**Calculated band gap and mean nearest-neighbour distance for crystals that contain yttrium**

For 16 crystals that contain yttrium I calculated the band gap and mean nearest-neighbour distance with r2SCAN, using VASP 6.6.1. The results are in the table. The mean atomic mass was not a result of the calculations but followed from the formula.

| crystal | mean atomic mass (u) | band gap (eV) | mean nearest-neighbour distance (Å) |
|---|---|---|---|
| La2YScO6 (P-3m1) | 51 | 2.117 | 2.29 |
| Y2GeTe4 (I-4m2) | 109 | 0.679 | 3.04 |
| YIn5N6 (P-3m1) | 62 | 0.821 | 2.35 |
| LiY2Si2 (P4/mbm) | 48 | 0.000 | 2.70 |
| YBi2 (Cmcm) | 169 | 0.000 | 3.24 |
| Y3InP2N2 (P4/mmm) | 59 | 0.000 | 2.62 |
| Cs2Y2Hg2Se5S (Amm2) | 106 | 1.915 | 2.82 |
| Y4Sb2S3 (P-43m) | 77 | 0.190 | 2.82 |
| NaLiY2S4 (P1) | 42 | 1.933 | 2.68 |
| La2YAlO6 (C2/m) | 49 | 4.444 | 2.05 |
| Ba2YScSe5 (Cmc2_1) | 89 | 1.912 | 2.83 |
| LaYAl2O6 (R32) | 38 | 5.080 | 1.99 |
| YRh2Si2 (I4/mmm) | 70 | 0.000 | 2.53 |
| YSc2P3 (P4/mmm) | 45 | 0.000 | 2.68 |
| YTeCl (P6_3mc) | 84 | 1.980 | 2.88 |
| CaY2Se4 (P2/m) | 76 | 1.553 | 2.86 |

- There was a general tendency for a larger mean nearest-neighbour distance to go with a higher mean atomic mass.
- LiY2Si2 and YIn5N6 did not fit this. The mean nearest-neighbour distance of LiY2Si2 was larger (2.70 Å against 2.35 Å), but its mean atomic mass was lower, 48 u against 62 u.
- NaLiY2S4 and La2YScO6 broke the trend as well: NaLiY2S4 had the larger mean nearest-neighbour distance (2.68 Å against 2.29 Å), yet its mean atomic mass was lower than that of La2YScO6 (42 u against 51 u).

The calculations did not establish that every crystal here can be made. Several are known only on paper.